# Band gap and surface energy of films with (11-20) faces

This exercise uses 7 films with (11-20) faces. Their band gap and surface energy come from calculations with PBEsol in VASP.

<table>
<tr><th>crystal</th><th>crystal structure</th><th>film</th><th>band gap (eV)</th><th>surface energy (J/m²)</th></tr>
<tr><td>MgBeO2(11-20)</td><td>P3m1</td><td>4.5 Å</td><td>3.324</td><td>0.944</td></tr>
<tr><td>MgZnS2(11-20)</td><td>R3m</td><td>7.8 Å</td><td>2.832</td><td>0.544</td></tr>
<tr><td>In2BAs3(11-20)</td><td>P3m1</td><td>4.0 Å</td><td>1.423</td><td>0.238</td></tr>
<tr><td>Al2Ga2InP5(11-20)</td><td>R3m</td><td>7.8 Å</td><td>1.247</td><td>0.824</td></tr>
<tr><td>VInC2(11-20)</td><td>R3m</td><td>8.5 Å</td><td>0.160</td><td>1.678</td></tr>
<tr><td>TiNbCN(11-20)</td><td>R3m</td><td>9.2 Å</td><td>0.000</td><td>3.071</td></tr>
<tr><td>IrRu(11-20)</td><td>WC type</td><td>5.4 Å</td><td>0.000</td><td>3.722</td></tr>
</table>

The band gap and the surface energy mostly move in opposite ways. A crystal with a larger band gap usually has a lower surface energy. Not every pair follows the trend. Take MgBeO2(11-20) and In2BAs3(11-20), with a band gap of 3.324 eV and 1.423 eV. The surface energy values are 0.944 J/m² and 0.238 J/m². So the surface energy of MgBeO2(11-20) is higher, against the trend.